# Calculated band gap and effective hole mass of crystals that contain aluminium

SIESTA calculations at the PBEsol level were carried out for 16 crystals that contain aluminium, and the resulting band gap and effective hole mass are tabulated below. The crystal structures were relaxed beforehand with r2SCAN.

```
crystal      structure  band gap (eV)  hole mass (mₑ)
La2YAlO6          C2/m            3.9             1.4
YAl4N5            C2/m            1.7             0.5
Al4Sb3As           R3m            0.5             0.2
Sc2Al3InN6        C2/m            2.0             0.6
ScAlGaIn3N6         Cm            1.1             0.5
ScAl2Ga3N6       P-4m2            2.4             0.8
LaYAl2O6        P2_1/c            3.2             1.5
Al2Ga4As3P3       P3m1            1.1             0.2
Sc3AlN4             Pm            0.9             0.4
AlIn3N4             Pm            0.4             0.2
ScAlIn2N4        I-4m2            0.8             0.8
HfTiAl4O10        Amm2            3.2             1.0
ZrAl2PbO6          R32            2.1             1.2
Al2Ga6AsP7        P3m1            1.2             0.3
AlGaIn4N6           Cm            0.7             0.3
Al2BN3          P6_3mc            4.3             0.8
```

Among the crystals listed, Al2BN3 has the largest band gap, at 4.3 eV, and AlIn3N4 the smallest, at 0.4 eV. The effective hole mass is mostly larger where the band gap is larger. An exception is formed by Al2Ga6AsP7 and ScAlIn2N4: the band gap of Al2Ga6AsP7 (1.2 eV) is larger than that of ScAlIn2N4 (0.8 eV), yet its effective hole mass (0.3 mₑ) is smaller than that of ScAlIn2N4 (0.8 mₑ). Al2BN3 and ZrAl2PbO6 also depart from the tendency. Although a larger band gap is found for Al2BN3 (4.3 eV against 2.1 eV), its effective hole mass is smaller, with 0.8 mₑ against 1.2 mₑ for ZrAl2PbO6. Averaged over the 4 crystals that contain oxygen, the band gap is 3.1 eV. For the other crystals the average is 1.4 eV.